# Crystals that contain phosphorus, minimum direct gaps from calculation

Listed are 12 crystals that contain phosphorus with their minimum direct gaps, as calculated with PBE+D3(BJ) in CP2K 2026.2. The calculations use structures relaxed earlier with PBE. Mean atomic masses derive from the formulas, not from the calculations.

| crystal | structure | mean atomic mass (u) | minimum direct gap (eV) |
|---|---|---|---|
| GaIn4P5 | R3m | 68 | 0.35 |
| Li4CuAgP2 | R3m | 33 | 0.55 |
| Zn3P2 | P4_2/nmc | 52 | 0.31 |
| Al2AsP | P3m1 | 40 | 1.78 |
| AlIn3B2P6 | Cm | 48 | 0.57 |
| Ga8As7P | Cm | 70 | 0.27 |
| Al5P4N | Imm2 | 27 | 0.62 |
| AlGa2P3 | P3m1 | 43 | 1.44 |
| Al3PN2 | Cmc2_1 | 23 | 2.63 |
| Al8GaInP10 | Cm | 36 | 1.56 |
| InP | zinc blende | 73 | 0.41 |
| Al5InP6 | Cm | 36 | 1.91 |

The mean atomic mass broadly runs against the minimum direct gap: crystals whose minimum direct gap is larger mostly have a lower mean atomic mass. Although the minimum direct gap of Al2AsP is larger than that of Li4CuAgP2 (1.78 eV against 0.55 eV), its mean atomic mass is higher (40 u against 33 u).

Of the crystals listed, Al3PN2 has the largest minimum direct gap (2.63 eV) and Ga8As7P the smallest minimum direct gap (0.27 eV). The 7 crystals that contain aluminium have a mean minimum direct gap of 1.50 eV, the others one of 0.38 eV. Some of these crystals exist only on paper, and calculations of this kind cannot show whether all of them can be made.